# Calculated ionisation energy and band gap of films that contain sodium

Listed here are 9 films that contain sodium with their ionisation energy and band gap, all calculated at the LDA level using CP2K. Relaxation of the structures had been done with PBE ahead of these runs.

```json
[
  {"crystal": "K2NaCl3(110)", "crystal structure": "I4/mmm", "film": "12.4 Å", "ionisation energy (eV)": 6.46, "band gap (eV)": 4.54},
  {"crystal": "Na2SO4(001)", "crystal structure": "Fddd", "film": "6.2 Å", "ionisation energy (eV)": 7.16, "band gap (eV)": 4.34},
  {"crystal": "Na4H3F(110)", "crystal structure": "P4/mmm", "film": "9.6 Å", "ionisation energy (eV)": 4.60, "band gap (eV)": 3.45},
  {"crystal": "NaVO3(001)", "crystal structure": "C2/c", "film": "5.6 Å", "ionisation energy (eV)": 7.49, "band gap (eV)": 3.05},
  {"crystal": "Na4ZrCO6(100)", "crystal structure": "C2", "film": "4.7 Å", "ionisation energy (eV)": 4.32, "band gap (eV)": 2.38},
  {"crystal": "Na2Bi2TeS3(010)", "crystal structure": "Cm", "film": "4.2 Å", "ionisation energy (eV)": 5.07, "band gap (eV)": 1.89},
  {"crystal": "K2NaAlAs2(010)", "crystal structure": "Ibam", "film": "7.6 Å", "ionisation energy (eV)": 2.18, "band gap (eV)": 0.66},
  {"crystal": "NaAlAsI(110)", "crystal structure": "Fmmm", "film": "5.9 Å", "ionisation energy (eV)": 4.57, "band gap (eV)": 0.65},
  {"crystal": "Na3Sb(10-10)", "crystal structure": "P6_3/mmc", "film": "4.6 Å", "ionisation energy (eV)": 3.02, "band gap (eV)": 0.41}
]
```

Crystals with a higher ionisation energy tend to have a larger band gap as well. Not every pair fits. NaVO3(001) has an ionisation energy of 7.49 eV and K2NaCl3(110) one of 6.46 eV, yet the band gap of NaVO3(001) (3.05 eV) is smaller than that of K2NaCl3(110) (4.54 eV).